Comparing crystals of three elements by transverse speed of sound, mean nearest-neighbour distance, Young's modulus and Poisson's ratio

What follows is a set of 10 crystals of three elements, with the transverse speed of sound, mean nearest-neighbour distance, Young's modulus and Poisson's ratio of each worked out by calculation with PBE in VASP 6.6.1.

| crystal | structure | transverse speed of sound (km/s) | mean nearest-neighbour distance (Å) | Young's modulus (GPa) | Poisson's ratio |
|---|---|---|---|---|---|
| LiMg2Ag3 | P-3m1 | 1.773 | 2.82 | 50.1 | 0.35 |
| CaCdF4 | Pmmn | 2.674 | 2.38 | 86.7 | 0.33 |
| Zn2SO | P-4m2 | 2.761 | 2.13 | 94.4 | 0.33 |
| CsTlBr2 | P-3m1 | 1.076 | 3.49 | 14.2 | 0.32 |
| ZrHf3O8 | P1 | 3.280 | 2.08 | 247.2 | 0.29 |
| CsK3Br4 | Im-3m | 1.475 | 3.60 | 18.5 | 0.29 |
| K2AgBi | Cmcm | 1.351 | 3.24 | 20.7 | 0.28 |
| Al2AsP | R3m | 3.801 | 2.41 | 108.9 | 0.26 |
| AlSbO3 | cubic perovskite | 4.292 | 2.03 | 284.3 | 0.25 |
| TaVN2 | Pmm2 | 4.649 | 2.15 | 568.8 | 0.20 |

On the whole, crystals with a higher Young's modulus also have a higher transverse speed of sound, though the rule is not strict. The comparison of ZrHf3O8 with Al2AsP goes against the trend. With 247.2 GPa to 108.9 GPa, ZrHf3O8 has the higher Young's modulus, but with 3.280 km/s to 3.801 km/s, its transverse speed of sound is the lower of the two. The Young's modulus spans the range from 14.2 GPa for CsTlBr2 to 568.8 GPa for TaVN2.